### A computational survey of longitudinal speed of sound and maximum zone-centre phonon frequency without LO shift in crystals that contain iron

This table collects PET-OMat-S results for the longitudinal speed of sound and maximum zone-centre phonon frequency without LO shift of 9 crystals that contain iron. I performed the calculations with UPET.

```
crystal,structure,longitudinal speed of sound (km/s),"max. phonon at Γ, no LO shift (cm⁻¹)"
La3Al2FeO9,Cmmm,6.89,732.77
CrFeN2,P-4m2,6.73,551.02
Ga2FeO4,spinel,6.70,668.31
Fe2Ni,Cmcm,5.22,293.58
Fe2Ni4PdPt,Amm2,5.04,255.98
Fe4Ni2PdPt,Pmm2,4.82,256.26
FePd3,C2/m,4.62,240.59
MnFePdPt,Pmm2,4.60,225.10
Fe3Te4,C2/m,4.03,249.63
```

In terms of longitudinal speed of sound, La3Al2FeO9 (6.89 km/s) and Fe3Te4 (4.03 km/s) mark the two ends of the set. Crystals with a higher maximum zone-centre phonon frequency without LO shift tend to have a higher longitudinal speed of sound as well. Compare Ga2FeO4 and CrFeN2. The maximum zone-centre phonon frequency without LO shift of Ga2FeO4 is higher (668.31 cm⁻¹ against 551.02 cm⁻¹), but its longitudinal speed of sound is lower (6.70 km/s against 6.73 km/s), contrary to the tendency.